**Crystals that contain yttrium, calculated longitudinal speed of sound and density**

The table below lists the longitudinal speed of sound and density of 9 crystals that contain yttrium, calculated with SevenNet-l3i5 in SevenNet.

| crystal | longitudinal speed of sound (km/s) | density (g/cm³) |
|---|---|---|
| Y2VPO8 (I-4m2) | 6.9 | 4.08 |
| YSc2N3 (P2/m) | 8.4 | 4.81 |
| YSc2In2N5 (Imm2) | 6.8 | 6.18 |
| YTaCu8Ag2 (R3m) | 4.3 | 9.60 |
| Y3GaN4 (P-43m) | 5.8 | 4.86 |
| Rb2LuYMg8Sb8 (C2/m) | 3.7 | 4.41 |
| Y6Al2O (Fm-3m) | 4.3 | 4.58 |
| Y3TiO6 (R3) | 6.3 | 4.93 |
| YTaO4 (Cmc2_1) | 5.3 | 6.77 |

No clear trend linked the density to the longitudinal speed of sound in this set of crystals.